**Calculated quasiparticle mass enhancement and maximum instantaneous d-shell moment in crystals that contain chromium**

Calculated quasiparticle mass enhancement and maximum instantaneous d-shell moment are given here for 11 crystals that contain chromium. The method is PBEsol+DMFT, and the program is w2dynamics. Before these calculations, all structures were relaxed with r2SCAN. DMFT describes the paramagnet at 600 K. No calculation enters the mean atomic mass. It is fixed by the composition.

| crystal | structure | mass enhancement | max. instantaneous moment of a d shell (μB) | mean atomic mass (u) |
|---|---|---|---|---|
| Cr2Ga | I4/mmm | 1.35 | 1.96 | 57.9 |
| Cr4BC | I422 | 1.25 | 1.90 | 38.5 |
| Cr3Ge | P6_3/mmc | 1.37 | 1.96 | 57.2 |
| Mg2CrMoN4 | P-6m2 | 1.34 | 1.87 | 31.6 |
| NbCrN | P4/nmm | 1.22 | 1.91 | 53.0 |
| Cr2N | P-31m | 1.54 | 2.06 | 39.3 |
| CrCo10W | Cm | 1.82 | 2.07 | 68.8 |
| Cr2Al | I4/mmm | 1.33 | 1.95 | 43.7 |
| CrNi4 | I4/m | 1.77 | 2.31 | 57.4 |
| Mg2CrMoN4 | P-3m1 | 1.36 | 1.87 | 31.6 |
| CrB2 | P6/mmm | 2.64 | 2.16 | 24.5 |

Where the quasiparticle mass enhancement is larger, the maximum instantaneous d-shell moment is usually larger too. Compare Mg2CrMoN4 (P-3m1) with Cr2Al. The quasiparticle mass enhancement of Mg2CrMoN4 (P-3m1) is larger: 1.36 against 1.33. The maximum instantaneous d-shell moment of Mg2CrMoN4 (P-3m1) is smaller: 1.87 μB against 1.95 μB. The tendency also fails for Mg2CrMoN4 (P-6m2) and NbCrN. Mg2CrMoN4 (P-6m2) has the larger quasiparticle mass enhancement, with 1.34 compared with 1.22. Its maximum instantaneous d-shell moment of 1.87 μB is nonetheless smaller than the value of 1.91 μB for NbCrN. The quasiparticle mass enhancement is largest for CrB2 (2.64). It is smallest for NbCrN (1.22).